I computed the mean nearest-neighbour distance, band gap and density for 12 crystals that contain rubidium with r2SCAN, using GPAW, and collect the results in the following table.

```
crystal       structure  mean nearest-neighbour distance (Å)  band gap (eV)  density (g/cm³)
Rb2Te      antifluorite                                3.703           2.29             3.17
RbPbI2Br           Pmmm                                3.300           2.56             4.62
Rb2PbPBr           Cmmm                                3.042           0.00             4.17
RbK2BiCl6         Fm-3m                                3.003           4.40             2.57
Rb2PdBr6          Fm-3m                                2.764           0.69             4.37
Rb2PtSi2          P-3m1                                2.712           0.21             3.44
RbSe3Cl             R3m                                2.675           1.10             3.50
Cs2RbAgF6         Fm-3m                                2.389           0.00             4.59
CsRbAg2F6          I422                                2.327           0.00             5.33
Rb2TaNbO6         Fm-3m                                2.184           2.16             6.84
Rb2NbVO6          Fm-3m                                2.109           0.86             5.55
RbNbO3             Amm2                                2.057           3.08             5.41
```

The mean nearest-neighbour distance and the density tend to move in opposite directions: where the mean nearest-neighbour distance is larger, the density is mostly lower. Not every pair follows this. For RbPbI2Br the mean nearest-neighbour distance is 3.300 Å and for Rb2PtSi2 it is 2.712 Å, so RbPbI2Br has the larger mean nearest-neighbour distance, yet the density of RbPbI2Br, 4.62 g/cm³, is higher than that of Rb2PtSi2, 3.44 g/cm³. I find the highest density for Rb2TaNbO6 (6.84 g/cm³) and the lowest for RbK2BiCl6 (2.57 g/cm³).